# Elastic constant C11, elastic constant C12 and maximum zone-centre phonon frequency without LO shift across crystals that contain magnesium

Using MACE with MACE-MPA-0, we calculated the elastic constant C11, elastic constant C12 and maximum zone-centre phonon frequency without LO shift of 7 crystals that contain magnesium. The table summarises these values.

| crystal | structure | C11 (GPa) | C12 (GPa) | max. phonon at Γ, no LO shift (cm⁻¹) |
|---|---|---|---|---|
| Ba2Mg | I4/mcm | 15 | 9 | 129.25 |
| Ca2MgGe2Pb | P-4m2 | 44 | 39 | 227.97 |
| CsMg4As2P | P4/mmm | 58 | 13 | 278.18 |
| Mg3SiSe | P3m1 | 35 | 60 | 330.70 |
| MgCu2SiS4 | P-3m1 | 52 | 20 | 449.57 |
| MgIr4O8 | R3m | 143 | 122 | 531.46 |
| MgIn2SiO6 | P-6m2 | 184 | 184 | 992.27 |

MgIn2SiO6 has the highest elastic constant C11 of the table, 184 GPa. At the other end is Ba2Mg, with 15 GPa. Crystals with a higher maximum zone-centre phonon frequency without LO shift mostly have a higher elastic constant C11 as well, although this is a tendency rather than a strict rule. An exception appears with Mg3SiSe and Ca2MgGe2Pb. The elastic constant C11 of Mg3SiSe is lower (35 GPa, against 44 GPa for Ca2MgGe2Pb), even though Mg3SiSe has the higher maximum zone-centre phonon frequency without LO shift (330.70 cm⁻¹, against 227.97 cm⁻¹).